In the table, 12 crystals of space group Pnma are listed together with their band gap and density, obtained from rev-vdW-DF2 calculations performed in Quantum ESPRESSO. The column of mean atomic mass is given for reference and follows from the formula alone.

| crystal | band gap (eV) | mean atomic mass (u) | density (g/cm³) |
|---|---|---|---|
| BiSI | 1.655 | 122.6 | 6.60 |
| HgO | 1.072 | 108.3 | 10.54 |
| BiSBr | 1.831 | 107.0 | 6.45 |
| SnICl | 2.332 | 93.7 | 4.95 |
| SbSI | 1.530 | 93.6 | 5.16 |
| Y2Se3 | 0.363 | 82.9 | 5.68 |
| PbF2 | 4.297 | 81.7 | 8.44 |
| Sb2S3 | 1.212 | 67.9 | 4.61 |
| Sn2S3 | 0.472 | 66.7 | 4.69 |
| SnCl2 | 3.074 | 63.2 | 4.02 |
| GeF2 | 4.161 | 36.9 | 3.82 |
| P2S3 | 0.748 | 31.6 | 2.61 |

Of the crystals listed, HgO has the highest density, 10.54 g/cm³, and P2S3 has the lowest density, 2.61 g/cm³. In general, the mean atomic mass is higher where the density is higher. This does not hold for PbF2 compared with SnICl. With a higher density, 8.44 g/cm³ versus 4.95 g/cm³, PbF2 nonetheless has a lower mean atomic mass, 81.7 u versus 93.7 u. The lower density of SnICl compared with PbF2 is explained by its volume per atom of 31.4 Å³, against 16.1 Å³, which outweighs its heavier atoms.